# How crystals of space group C2/m differ in formation energy and maximum atomic spin moment

Here are 13 crystals of space group C2/m, with their formation energy and maximum atomic spin moment as calculated with PBE+U using VASP.

| crystal | formation energy (eV/atom) | max. spin moment of an atom (μB) |
|---|---|---|
| Ba2Ni7Hg3O14 | −1.129 | 1.29 |
| Zr2NiAgF11 | −3.378 | 1.86 |
| BaV4O8 | −2.640 | 1.86 |
| La2Cr2SiO9 | −3.023 | 2.47 |
| Cr4Sn2O9F2 | −1.987 | 2.75 |
| Ti4Cr2Ag3O13 | −2.467 | 2.78 |
| NaHf2CoF11 | −3.704 | 2.82 |
| Cs2Sc2Co2O7 | −2.121 | 2.96 |
| Li6Mn2O7 | −2.122 | 3.05 |
| Cs2Ta4Fe2O13 | −2.864 | 3.75 |
| Li2MnOF3 | −2.819 | 3.90 |
| V2Mn5SbO12 | −2.048 | 4.55 |
| Li3Mn5Tl4O12 | −1.602 | 4.58 |

- Li3Mn5Tl4O12 tops the list for maximum atomic spin moment with 4.58 μB, while Ba2Ni7Hg3O14 comes last with 1.29 μB.
- No clear pattern links maximum atomic spin moment and formation energy among these crystals.
- Although Ti4Cr2Ag3O13 and NaHf2CoF11 share nearly the same maximum atomic spin moment (2.78 μB and 2.82 μB), they differ clearly in formation energy, with −2.467 eV/atom and −3.704 eV/atom.